The ionisation energy and mean nearest-neighbour distance below were calculated for 12 single layers with r2SCAN, using VASP 6.6.1.

```json
[
  {"crystal": "La2GeBr2", "ionisation energy (eV)": 4.89, "mean nearest-neighbour distance (Å)": 3.0865},
  {"crystal": "Al3GaTe4", "ionisation energy (eV)": 5.07, "mean nearest-neighbour distance (Å)": 2.5868},
  {"crystal": "AlGa3Te4", "ionisation energy (eV)": 5.18, "mean nearest-neighbour distance (Å)": 2.5553},
  {"crystal": "TiF3", "ionisation energy (eV)": 5.25, "mean nearest-neighbour distance (Å)": 1.9883},
  {"crystal": "WMo2Se6", "ionisation energy (eV)": 5.49, "mean nearest-neighbour distance (Å)": 2.5313},
  {"crystal": "AuBr", "ionisation energy (eV)": 5.56, "mean nearest-neighbour distance (Å)": 2.4775},
  {"crystal": "Zr2SnTeSe3S2", "ionisation energy (eV)": 5.59, "mean nearest-neighbour distance (Å)": 2.6417},
  {"crystal": "WMoSe2S2", "ionisation energy (eV)": 5.69, "mean nearest-neighbour distance (Å)": 2.4456},
  {"crystal": "GeSnS3", "ionisation energy (eV)": 5.99, "mean nearest-neighbour distance (Å)": 2.2902},
  {"crystal": "SiP", "ionisation energy (eV)": 6.03, "mean nearest-neighbour distance (Å)": 2.2619},
  {"crystal": "ZrSn2Se6", "ionisation energy (eV)": 6.25, "mean nearest-neighbour distance (Å)": 2.7026},
  {"crystal": "Zn3NiBr8", "ionisation energy (eV)": 7.09, "mean nearest-neighbour distance (Å)": 2.5853}
]
```

Across these crystals, ionisation energy and mean nearest-neighbour distance do not follow each other in any clear way. The ionisation energy of AlGa3Te4 and of TiF3 is almost equal, 5.18 eV and 5.25 eV, yet the mean nearest-neighbour distance differs clearly, 2.5553 Å against 1.9883 Å. La2GeBr2 tops the table in mean nearest-neighbour distance with 3.0865 Å, while TiF3 is at the bottom with 1.9883 Å.